This table gives density, density of states near the Fermi level and formation energy for 11 crystals that contain lithium. They were computed in VASP 6.6.1 at the PBE+D3(BJ) level. Unlike the other columns, the mean atomic mass follows directly from each formula.

```
crystal,structure,density (g/cm³),DOS within 0.2 eV of the Fermi level (states/eV per atom),mean atomic mass (u),formation energy (eV/atom)
Li2Ag4O3,P-3m1,7.27,0.476,54.8,-0.509
LiAlGe,I4_1md,2.94,0.346,35.5,-0.008
LiW3S6,P-3m1,7.73,0.483,75.1,-0.734
LiRu3S6,P-3m1,5.29,1.112,50.3,-0.502
LiVBrN,P-6m2,5.08,0.420,37.9,-0.667
LiTi3S6,P-3m1,3.39,0.358,34.3,-1.496
Li2AuBi,F-43m,9.42,0.120,105.0,-0.473
LiMo3Te6,P-3m1,7.73,0.540,106.0,-0.156
NaLiNbO2,P3m1,4.20,0.341,31.0,-1.753
LiMo3S6,P-3m1,5.10,0.555,48.7,-0.830
LiZn2,P6/mmm,5.38,0.256,45.9,-0.185
```

Crystals with a higher mean atomic mass mostly have a higher density as well. LiAlGe and NaLiNbO2 go against this tendency. The mean atomic mass of LiAlGe is higher (35.5 u against 31.0 u), yet its density is lower: 2.94 g/cm³ against 4.20 g/cm³. Density is mean atomic mass divided by volume per atom. The atoms of LiAlGe are heavier on average than those of NaLiNbO2, but their volume per atom is larger, 20.1 Å³ against 12.2 Å³. This makes LiAlGe the less dense of the two.